Listed below are the maximum atomic spin moment and maximum gap near the Fermi level of 13 point defects in crystals that contain silicon. The numbers come from calculations with LDA as the method and Quantum ESPRESSO as the code. Structural relaxation was not part of these runs. It had been done before, with r2SCAN.

| crystal | crystal structure | defect | max. spin moment of an atom (μB) | max. gap near the Fermi level (eV) |
|---|---|---|---|---|
| SiC | P6_3mc | Mn-doped, cell of 32 atoms | 2.352 | 0.549 |
| Li2SiO3 | Cmc2_1 | Li-on-Si antisite, cell of 36 atoms | 0.859 | 4.432 |
| SiO2 | P4_2/mnm | N-doped, cell of 24 atoms | 0.526 | 4.648 |
| SiGe2SnO8 | P2 | Ge vacancy (site 2 of 2), cell of 23 atoms | 0.513 | 1.855 |
| SiGe5N8 | I-4 | Ge vacancy (site 1 of 2), cell of 27 atoms | 0.501 | 1.593 |
| Hf2SiGeO8 | I-4 | Ta-doped, cell of 24 atoms | 0.428 | 3.501 |
| Mg4SiGeO8 | P3m1 | Mg vacancy (site 2 of 2), cell of 27 atoms | 0.278 | 3.718 |
| Sr2SiCN4 | C2/m | Sb-doped, cell of 32 atoms | 0.207 | 1.054 |
| SiGeN2O | Cc | 25% Ga | 0.199 | 3.275 |
| Y2Si2O7 | C2/m | Sr-doped, cell of 33 atoms | 0.165 | 4.624 |
| Si3Ge3N8 | Imm2 | B-doped, cell of 28 atoms | 0.137 | 1.536 |
| Cs2SiF6 | Fm-3m | Ga-doped, cell of 36 atoms | 0.122 | 6.799 |
| SiGeO4 | Cmmm | Ge vacancy, cell of 23 atoms | 0.011 | 3.608 |

Between the maximum gap near the Fermi level and the maximum atomic spin moment, no consistent trend can be seen here. If only the 4 crystals that contain nitrogen are taken, the mean maximum gap near the Fermi level is 1.865 eV. For the crystals that remain it is 3.748 eV. Of all crystals in the table, Ga-doped Cs2SiF6 has the largest maximum gap near the Fermi level, at 6.799 eV, and Mn-doped SiC the smallest, at 0.549 eV.